Listed are 11 crystals of three elements. For each, shear modulus and elastic constant C33 were calculated with MACE-MPA-0, using MACE.

| crystal | shear modulus (GPa) | C33 (GPa) |
|---|---|---|
| TaNb3N4 (P-6m2) | 182 | 561.2 |
| PdPt3Si4 (I4mm) | 69 | 400.9 |
| ZrHfO4 (I-4m2) | 38 | 203.6 |
| CdCoO2 (R3m) | 22 | 197.3 |
| NiCu3Ru (I4mm) | 62 | 193.4 |
| Al2CS (P3m1) | 56 | 185.6 |
| LiAlO2 (P4_12_12) | 54 | 168.8 |
| Sr3TiO5 (I4/mcm) | 37 | 143.1 |
| MgAlAu2 (P6_3/mmc) | 35 | 131.8 |
| GdPtSn2 (P4/mmm) | 31 | 107.2 |
| GaPO4 (I-4) | 21 | 53.3 |

A higher elastic constant C33 mostly goes with a higher shear modulus. CdCoO2 and LiAlO2 do not follow this tendency. The elastic constant C33 of CdCoO2 is higher (197.3 GPa vs. 168.8 GPa), yet its shear modulus is lower than that of LiAlO2 (22 GPa vs. 54 GPa). Shear modulus ranges from 21 GPa for GaPO4 to 182 GPa for TaNb3N4.